Below are 14 crystals of two elements. The columns give their density and volume per atom. These values come from PBE calculations in VASP. The mean atomic mass is not a calculated result. It follows from the formula.

| crystal | density (g/cm³) | volume per atom (Å³) | mean atomic mass (u) |
|---|---|---|---|
| TaW4 (I4/m) | 18.0 | 16.91 | 183.26 |
| TaSn (C2) | 10.6 | 23.41 | 149.83 |
| Ta3Cr (Fm-3m) | 14.8 | 16.63 | 148.71 |
| TiIn5 (I4/mmm) | 5.3 | 32.17 | 103.66 |
| NbBr3 (Fm-3m) | 6.1 | 22.58 | 83.15 |
| GeSe5 (P-6m2) | 5.6 | 23.28 | 77.91 |
| GaAs2 (I4/mmm) | 5.0 | 24.09 | 73.19 |
| Ga3H (Fm-3m) | 5.6 | 15.53 | 52.54 |
| SnS7 (Fm-3m) | 4.0 | 17.76 | 42.89 |
| PdB3 (P4_2/mcm) | 4.9 | 11.74 | 34.71 |
| NbH2 (fluorite) | 6.7 | 7.88 | 31.64 |
| MgS (rock salt) | 2.6 | 17.81 | 28.18 |
| Al6N (P-3m1) | 2.9 | 14.34 | 25.13 |
| HO (P4_12_12) | 1.7 | 8.40 | 8.50 |

The highest density belongs to TaW4, with 18.0 g/cm³. The lowest belongs to HO, with 1.7 g/cm³. Crystals with a higher density mostly have a higher mean atomic mass as well. This is a tendency, not a strict rule. Compare NbH2 with TiIn5. The density is higher for NbH2, at 6.7 g/cm³ against 5.3 g/cm³. The mean atomic mass of NbH2, 31.64 u, is nevertheless lower than that of TiIn5, 103.66 u. Compare TiIn5 with NbH2. Each atom of TiIn5 occupies 32.17 Å³. Each atom of NbH2 occupies 7.88 Å³. This difference more than makes up for the heavier atoms of TiIn5. It is the reason TiIn5 is less dense. Split the table by whether the crystals contain tantalum. The 3 that do have a mean density of 14.5 g/cm³. The rest have 4.6 g/cm³.